For 11 crystals that contain sulfur, the density and effective electron mass were computed at the r2SCAN level with VASP. The table gives the results.

| crystal | structure | density (g/cm³) | electron mass (mₑ) |
|---|---|---|---|
| Zn4Te2SeS | P3m1 | 5.25 | 0.2 |
| Zn3TeS2 | I-4m2 | 4.81 | 0.2 |
| CsK5S6 | Amm2 | 2.25 | 0.5 |
| Na2S | antifluorite | 1.90 | 0.3 |
| Mg4TeSeS2 | Cm | 2.94 | 0.3 |
| K2AgSbS4 | Fddd | 3.12 | 0.4 |
| Cd2Hg2SeS3 | P3m1 | 6.24 | 0.1 |
| In2CdSe3S | P1 | 5.07 | 0.2 |
| Mg3PbS4 | R3m | 3.36 | 0.8 |
| Mg2Cd6Se5S3 | Cm | 4.69 | 0.1 |
| Mg2Hg2Te3S | Pmm2 | 5.65 | 0.1 |

At the top of the density range stands Cd2Hg2SeS3 with 6.24 g/cm³. At the bottom stands Na2S with 1.90 g/cm³. The density and the effective electron mass tend to move in opposite directions. Where the density is higher, the effective electron mass is mostly smaller. Mg3PbS4 and Na2S go against this tendency. Mg3PbS4 has the higher density (3.36 g/cm³ against 1.90 g/cm³), yet its effective electron mass, 0.8 mₑ, is larger than that of Na2S, 0.3 mₑ. The 3 crystals that contain cadmium have a mean density of 5.33 g/cm³, the others one of 3.66 g/cm³.